**A table of formation energy and elastic constant C33 for crystals of space group P-3m1 that contain tin**

Below are the formation energy and elastic constant C33 of 9 crystals of space group P-3m1 that contain tin. Each value comes from a PBEsol calculation carried out in GPAW.

| crystal | formation energy (eV/atom) | C33 (GPa) |
|---|---|---|
| BaSnP2O8 | -2.3686 | 90 |
| Cd2SnS3 | -0.5253 | 108 |
| SnPb2S3 | -0.5218 | 86 |
| SnPb2Se3 | -0.4999 | 78 |
| Sn6SeS5 | -0.4637 | 85 |
| Sn3SeS2 | -0.4537 | 83 |
| SnPb2Te2S | -0.3852 | 71 |
| GeSn | 0.1182 | 105 |
| Si2Sn | 0.1762 | 146 |

The highest formation energy belongs to Si2Sn (0.1762 eV/atom) and the lowest to BaSnP2O8 (-2.3686 eV/atom). Knowing the elastic constant C33 of one of these crystals tells us little about its formation energy.